**Calculated electron affinity and minimum direct gap for films with (0001) faces**

This report covers 11 films with (0001) faces. Their electron affinity and minimum direct gap were obtained from PBEsol calculations carried out with VASP.

```
crystal	crystal structure	film	electron affinity (eV)	minimum direct gap (eV)
Sc2Al8O15(0001)	–	11 Å, Sc at the surface	1.03	2.070
Rb3Sb(0001)	P6_3/mmc	11.1 Å	1.83	0.479
MgTiO3(0001)	–	9 Å, Mg at the surface	2.37	3.675
Al5InO9(0001)	–	13 Å, In at the surface	2.44	2.042
Ba9GaIn2N9(0001)	–	8 Å, In at the surface	2.49	0.800
AlCoO3(0001)	R-3	4.3 Å	2.99	0.939
LaCl3(0001)	P6_3/m	10.8 Å	3.00	3.945
CaCd2Sb2(0001)	–	8 Å, Cd at the surface	3.49	0.665
Ga2O3(0001)	R-3c	11.2 Å	4.12	2.827
GaIn3O6(0001)	–	10 Å, Ga at the surface	5.38	1.758
Ga2Se3(0001)	R-3c	8.8 Å	5.45	0.687
```

Among these crystals, Rb3Sb(0001) has the smallest minimum direct gap, 0.479 eV, while LaCl3(0001) has the largest minimum direct gap, 3.945 eV. Taken side by side, the minimum direct gap and the electron affinity of these crystals scatter without a clear pattern.